For 10 crystals of space group P3m1 that contain sulfur, the mean nearest-neighbour distance and formation energy were calculated with PBE+D3(BJ) using the unnamed code, and the results are collected below.

\begin{tabular}{lrr}
\hline
crystal & mean nearest-neighbour distance (Å) & formation energy (eV/atom) \\
\hline
VAsSe2S2 & 2.47 & -0.33 \\
Re3WSe2S6 & 2.41 & -0.45 \\
Ga5In3Te2Se2S4 & 2.53 & -0.48 \\
ReWSe2S2 & 2.44 & -0.50 \\
Mo2Te2SeS & 2.56 & -0.52 \\
NbSnSeS3 & 2.56 & -0.62 \\
Ta2W2Se7S & 2.54 & -0.71 \\
HfSn2Se3S3 & 2.62 & -0.80 \\
Zr4Te3Se3S2 & 2.70 & -1.11 \\
YAuS2 & 2.58 & -1.14 \\
\hline
\end{tabular}

Of all entries, VAsSe2S2 has the highest formation energy, at -0.33 eV/atom, and YAuS2 the lowest formation energy, at -1.14 eV/atom. Across the table, a higher formation energy generally occurs with a smaller mean nearest-neighbour distance. Compared with Ta2W2Se7S, Mo2Te2SeS has a higher formation energy (-0.52 eV/atom versus -0.71 eV/atom) and yet a larger mean nearest-neighbour distance (2.56 Å versus 2.54 Å).